**Mean nearest-neighbour distance and minimum direct gap for a set of crystals that contain titanium: calculated values**

The following table contains 8 crystals that contain titanium. For each, the mean nearest-neighbour distance and minimum direct gap were computed with optB88-vdW in CP2K. Calculations of this kind do not establish whether all of these crystals can be synthesised, and some of them exist only on paper.

```
crystal,structure,mean nearest-neighbour distance (Å),minimum direct gap (eV)
Hf2TiSiO8,I-4m2,1.78,3.60
PbTiO3,P4mm,2.01,2.96
Sr2TiSnO6,I4/m,2.12,2.75
PbTiO3,I4/m,1.93,2.37
HfTiCl8,P2,2.32,2.32
Ti3GeO8,P2/m,1.94,1.54
Ba2TiPbO6,Fm-3m,2.20,1.27
Ti2CO2,I-4m2,1.88,0.97
```

The minimum direct gap and the mean nearest-neighbour distance do not appear to be related in any systematic way here.